# Computed lattice parameter a and density across crystals with the antifluorite structure

For 8 crystals with the antifluorite structure, lattice parameter a and density were computed with VASP 6.6.1 at the RPBE level and are collected below. Mean atomic masses follow directly from the chemical formulae and were not computed. With RPBE, calculated volumes tend to be slightly too large, which makes densities slightly too low.

| crystal | a (Å) | mean atomic mass (u) | density (g/cm³) |
|---|---|---|---|
| Li2O | 4.69 | 9.96 | 1.9 |
| Li2S | 5.77 | 15.31 | 1.6 |
| Mg2Si | 6.41 | 25.56 | 1.9 |
| Li2Se | 6.08 | 30.95 | 2.7 |
| Sc2C | 5.70 | 33.97 | 3.7 |
| K2S | 7.63 | 36.75 | 1.6 |
| Al2Au | 6.09 | 83.64 | 7.4 |
| In2Au | 6.79 | 142.20 | 9.1 |

The largest lattice parameter a in the table belongs to K2S (7.63 Å), the smallest to Li2O (4.69 Å). Crystals with a higher mean atomic mass tend to have a larger lattice parameter a as well. Compared with Mg2Si, Sc2C has a higher mean atomic mass (33.97 u versus 25.56 u) and yet a smaller lattice parameter a (5.70 Å versus 6.41 Å). Replacing one element by its heavier group neighbour raises lattice parameter a each time: Li2O 4.69 Å, Li2S 5.77 Å, Li2Se 6.08 Å.